Density, minimum optical phonon frequency and elastic constant C12 for a set of crystals that contain germanium

The density, minimum optical phonon frequency and elastic constant C12 given below were computed for 9 crystals that contain germanium at the MACE-MPA-0 level, with MACE used for all runs.

| crystal | structure | density (g/cm³) | min. optical phonon at Γ (cm⁻¹) | C12 (GPa) |
|---|---|---|---|---|
| PdGeAs | half-Heusler | 7.44 | 121.8 | 70.5 |
| LaCo2SiGe | I4mm | 7.14 | 112.9 | 58.1 |
| AlAgGe | half-Heusler | 5.79 | 103.7 | 63.4 |
| HfSiGeSnO8 | I-4m2 | 6.37 | 102.2 | 75.0 |
| ScTaGeO | P-6m2 | 9.09 | 41.7 | 103.7 |
| GaCo2Pt2Ge | P-6m2 | 12.93 | 29.2 | 268.3 |
| Pd2Ru2SiGe | P-6m2 | 10.25 | 24.6 | 327.0 |
| GePb4 | R-3m | 7.85 | 12.6 | 25.1 |
| Pt8SiGe3 | P-6m2 | 15.77 | -112.5 | 248.9 |

The highest minimum optical phonon frequency in the table is found for PdGeAs (121.8 cm⁻¹), and the lowest minimum optical phonon frequency for Pt8SiGe3 (-112.5 cm⁻¹). Density and minimum optical phonon frequency run roughly against each other: the crystals with a higher density mostly have a lower minimum optical phonon frequency. A counterexample is given by PdGeAs and AlAgGe. Although PdGeAs has the higher density (7.44 g/cm³ against 5.79 g/cm³), a higher minimum optical phonon frequency is obtained for it (121.8 cm⁻¹ against 103.7 cm⁻¹). In the table above, imaginary phonon frequencies are listed as negative numbers. Where such a frequency appears, the structure is not stable in the form given.